Below are the surface energy and work function of 14 films that contain titanium. All values come from PBEsol calculations run in Quantum ESPRESSO 7.5.

| crystal | crystal structure | film | surface energy (J/m²) | work function (eV) |
|---|---|---|---|---|
| TiAlCoRh(110) | P4mm | 8.5 Å | 1.9 | 4.5 |
| TiNbAlC(11-20) | P-6m2 | 4.6 Å | 2.8 | 3.8 |
| Hf2TiN3(10-10) | P-3m1 | 8.1 Å | 3.0 | 4.1 |
| TiVSi4(110) | F222 | 8.1 Å | 2.6 | 4.2 |
| TiVO4(100) | I-4m2 | 7.5 Å | 0.6 | 4.6 |
| TiNbGe2(100) | Cmmm | 7.2 Å | 2.0 | 4.1 |
| HfTiSi3Ge(100) | C2 | 6.5 Å | 1.9 | 4.2 |
| TiAl2(010) | Cmmm | 6.0 Å | 1.8 | 4.3 |
| TiVSi2(010) | Cmmm | 4.2 Å | 1.4 | 3.9 |
| TiNbO4(010) | Pnc2 | 4.7 Å | 1.3 | 4.4 |
| TiZn2Pd(110) | P4/mmm | 6.4 Å | 1.6 | 4.5 |
| TiTaSi4(010) | Amm2 | 5.3 Å | 2.2 | 4.7 |
| TiB2(11-20) | P6/mmm | 10.6 Å | 4.5 | 4.8 |
| ZrTi4N5(001) | I4/m | 4.3 Å | 1.5 | 2.6 |

For surface energy, the range runs from 0.6 J/m² for TiVO4(100) up to 4.5 J/m² for TiB2(11-20). Across these crystals, surface energy does not follow work function in any obvious way.